Listed here are 8 crystals that contain yttrium together with their effective electron mass and band gap, which were computed with LDA using CP2K. Before these calculations, all structures were relaxed with PBEsol. The mean atomic mass needs no calculation of the crystal and is obtained from the formula alone.

```
crystal            electron mass (mₑ)  mean atomic mass (u)  band gap (eV)
Y4S3O3 (Pnc2)                   0.900                  50.0          2.378
YSc2In3N6 (C2)                  0.203                  50.6          1.598
YSc2B3N6 (C2)                   0.837                  24.6          1.957
Y4SO5 (P2_12_12)                0.729                  46.8          2.872
YAl2InN4 (Pmm2)                 0.304                  39.2          1.009
YSc3AlInN6 (Pmm2)               0.350                  37.5          0.699
YSc2AlO6 (R3)                   1.637                  30.2          4.310
LaYSc2O6 (P4/mmm)               0.483                  41.4          2.437
```

Of all the crystals in the table, YSc2AlO6 shows the largest effective electron mass (1.637 mₑ) and YSc2In3N6 the smallest (0.203 mₑ). The effective electron mass and the band gap tend to rise together: where the effective electron mass is larger, the band gap is mostly larger too. Y4S3O3 and Y4SO5 go against this: Y4S3O3 has the larger effective electron mass of the two (0.900 mₑ against 0.729 mₑ), yet its band gap is smaller (2.378 eV against 2.872 eV). The 3 crystals that contain indium have a mean effective electron mass of 0.286 mₑ, while the remaining ones average 0.917 mₑ.

The calculations do not establish that each of these crystals can be made, and some of them have so far existed only on paper.